### Table of density, formation energy and band gap for crystals of space group I-4m2

Calculated values of density, formation energy and band gap are given for 16 crystals of space group I-4m2. All calculations were carried out in ABINIT at the PBEsol level.

```
crystal    density (g/cm³)  formation energy (eV/atom)  band gap (eV)
AlSb2P3               4.05                       0.139          0.000
Cu2AgCl3              4.59                      −0.412          0.292
MgZn2Te3              5.02                      −0.529          1.449
SrGaCuP2              5.04                      −0.583          0.000
AlIn2Sb3              5.26                      −0.085          0.174
In3As2P               5.33                      −0.189          0.000
In2BAs2P              5.34                       0.108          0.000
BaGaCuP2              5.56                      −0.615          0.000
ZrHfSi2O8             5.83                      −3.259          4.794
BaSrCu4O4             5.91                      −1.362          1.510
Cu2AgI3               5.91                      −0.287          0.987
GeBi2S4               6.13                      −0.263          0.000
TiNiRuSi2             6.40                      −0.624          0.000
HfTiO4                6.41                      −3.349          2.293
HfGeO4                7.14                      −2.571          3.042
Hf2SiSnO8             7.39                      −2.803          3.467
```

In general, the density is lower where the formation energy is higher. This does not hold for In2BAs2P compared with Cu2AgCl3. With a higher formation energy, 0.108 eV/atom versus −0.412 eV/atom, In2BAs2P nonetheless has a higher density, 5.34 g/cm³ versus 4.59 g/cm³. Similarly, the results for GeBi2S4 and SrGaCuP2 do not fit the tendency. With −0.263 eV/atom and −0.583 eV/atom, respectively, the formation energy is higher for GeBi2S4, but the density of GeBi2S4, 6.13 g/cm³, is higher than that of SrGaCuP2, 5.04 g/cm³. The mean density is 6.69 g/cm³ among the 4 crystals that contain hafnium and 5.38 g/cm³ among those that do not. The densities range from 4.05 g/cm³ for AlSb2P3 to 7.39 g/cm³ for Hf2SiSnO8.